Table of effective electron mass, effective hole mass and mean nearest-neighbour distance for crystals that contain phosphorus

The table lists the effective electron mass, effective hole mass and mean nearest-neighbour distance of 11 crystals that contain phosphorus, calculated with PBE in VASP.

\begin{tabular}{lrrrr}
\hline
crystal & structure & electron mass (mₑ) & hole mass (mₑ) & mean nearest-neighbour distance (Å) \\
\hline
InAgPCl & P3m1 & 0.107 & 0.20 & 2.497 \\
Ga8As7P & Pm & 0.020 & 0.05 & 2.461 \\
Al2PN & P-4m2 & 0.339 & 0.49 & 2.074 \\
Ga5InAs3P3 & P3m1 & 0.038 & 0.10 & 2.430 \\
GaIn5P6 & P3m1 & 0.053 & 0.12 & 2.528 \\
GaAlP2 & Pmc2\_1 & 0.319 & 0.34 & 2.379 \\
Al6AsP5 & R3 & 0.326 & 0.41 & 2.389 \\
Li3LaAsP & P3m1 & 0.298 & 0.46 & 2.665 \\
Al2Ga3In3P8 & C2 & 0.116 & 0.21 & 2.416 \\
AlGa2SbP2 & Cm & 0.218 & 0.29 & 2.429 \\
Al2GaAsP2 & P3m1 & 0.354 & 0.21 & 2.401 \\
\hline
\end{tabular}

As a rule, a larger effective electron mass goes with a smaller mean nearest-neighbour distance, though not in every case. The tendency does not hold for Li3LaAsP and Ga5InAs3P3. The effective electron mass of Li3LaAsP, 0.298 mₑ, is larger than that of Ga5InAs3P3, 0.038 mₑ, but its mean nearest-neighbour distance, 2.665 Å, is larger than the 2.430 Å of Ga5InAs3P3. Of the crystals listed, Li3LaAsP has the largest mean nearest-neighbour distance, 2.665 Å, and Al2PN has the smallest, 2.074 Å.